What this table holds is the outward shift of the neighbours and defect formation energy of 9 point defects in crystals that contain silicon. None of it is measured: every value comes from SevenNet-0 calculations run in SevenNet 0.13.0.

```
crystal    crystal structure                                      defect  mean outward shift of neighbours (Å)  defect formation energy (eV)
SiO2                  P6_322   O vacancy (site 1 of 2), cell of 35 atoms                                  -0.3                         5.258
HfTiSi2O8                 P3   O vacancy (site 3 of 4), cell of 35 atoms                                  -0.3                         5.920
Si3Ge                     R3  Si vacancy (site 3 of 5), cell of 23 atoms                                  -0.2                         2.370
SnSiO4              I4_1/amd                 O vacancy, cell of 35 atoms                                  -0.2                         5.246
Si2GeN4                   Pm   N vacancy (site 5 of 8), cell of 27 atoms                                  -0.1                         4.145
Mg4SiSnO8              F-43m  O vacancy (next to 1 Si), cell of 27 atoms                                   0.0                         6.446
CoNiSi4                 Pmmn         Co-on-Ni antisite, cell of 24 atoms                                   0.0                        -0.304
Si3GeO8                 Cmmm   O vacancy (site 2 of 3), cell of 23 atoms                                   0.0                         5.600
Y3SiF5                 P-62m   F vacancy (2-fold site), cell of 26 atoms                                   0.1                         5.272
```

As far as this table goes, the defect formation energy and the outward shift of the neighbours have no clear connection. The O vacancy in SnSiO4 and the F vacancy in Y3SiF5 have nearly the same defect formation energy, 5.246 eV and 5.272 eV, yet their outward shifts of the neighbours are clearly apart, at -0.2 Å and 0.1 Å. Of all the crystals here, the defect formation energy is highest for the O vacancy in Mg4SiSnO8 (6.446 eV) and lowest for the Co-on-Ni antisite in CoNiSi4 (-0.304 eV). The defects here are neutral, and their energies are for atoms exchanged with the pure elements.